The band gaps of 8 crystals of space group Pm that contain nitrogen were calculated with GPAW at the PW91 level and are collected in the table. Relaxation of the structures had been done with PBE ahead of these runs. The mean atomic mass is not a calculated result but follows from the formula.

```json
[
  {"crystal": "Hf5GeN8", "band gap (eV)": 1.26, "mean atomic mass (u)": 76.9},
  {"crystal": "TaNbN2", "band gap (eV)": 0.00, "mean atomic mass (u)": 75.5},
  {"crystal": "Si2GeSn3N8", "band gap (eV)": 1.14, "mean atomic mass (u)": 42.6},
  {"crystal": "HfSi2N4", "band gap (eV)": 2.40, "mean atomic mass (u)": 41.5},
  {"crystal": "HfSi4GeN8", "band gap (eV)": 2.79, "mean atomic mass (u)": 34.0},
  {"crystal": "Si3Ge3N8", "band gap (eV)": 3.03, "mean atomic mass (u)": 29.6},
  {"crystal": "Si2GeN4", "band gap (eV)": 3.51, "mean atomic mass (u)": 26.4},
  {"crystal": "Si5GeN8", "band gap (eV)": 3.93, "mean atomic mass (u)": 23.2}
]
```

The mean atomic mass generally runs against the band gap: where one is larger, the other is usually lower. Not every pair fits. Hf5GeN8 has a band gap of 1.26 eV and TaNbN2 one of 0.00 eV, yet the mean atomic mass of Hf5GeN8 (76.9 u) is higher than that of TaNbN2 (75.5 u). The band gap ranges from 0.00 eV for TaNbN2 to 3.93 eV for Si5GeN8.